Here we look at 14 crystals of two elements. For each one, the table gives the heat capacity at 300 K, Young's modulus, entropy at 298 K and formation energy as calculated with PET-OMAD-S using UPET 0.3.1.

```
crystal               isobaric heat capacity at 300 K (J/(K·mol of atoms))  Young's modulus (GPa)  entropy at 298 K (J/(K·mol of atoms))  formation energy (eV/atom)
LuMg (CsCl type)                                                     24.21                   60.6                                   40.3                     −0.0305
YTe (WC type)                                                        24.48                  102.7                                   39.8                     −1.4044
ScAg2 (I4/mmm)                                                       24.42                  102.5                                   37.7                     −0.3325
Mg2Sn (antifluorite)                                                 24.19                   56.6                                   36.1                     −0.2170
Nb3Ir (Pm-3n)                                                        24.14                  224.8                                   35.7                     −0.4127
ScGa3 (Cu3Au type)                                                   24.57                  100.2                                   35.6                     −0.5510
WMo (CsCl type)                                                      23.65                  286.2                                   31.2                     −0.0052
V2In (I4/mmm)                                                        23.55                  177.1                                   30.4                      0.0457
NbMo (CsCl type)                                                     23.61                  155.7                                   30.4                     −0.1085
AlAs (wurtzite)                                                      22.18                   90.8                                   28.5                     −0.4281
Mg2Si (antifluorite)                                                 22.86                   97.2                                   25.7                     −0.1626
SnC (zinc blende)                                                    18.59                  199.4                                   20.6                      0.7560
Li2S (antifluorite)                                                  21.51                   73.4                                   20.0                     −1.3649
TiN (zinc blende)                                                    18.41                  192.2                                   16.2                     −1.5834
```

The highest formation energy belongs to SnC, at 0.7560 eV/atom. At the other end sits TiN, whose formation energy of −1.5834 eV/atom is the lowest in the table. Next, look at formation energy against Young's modulus. Here the values do not follow any clear pattern.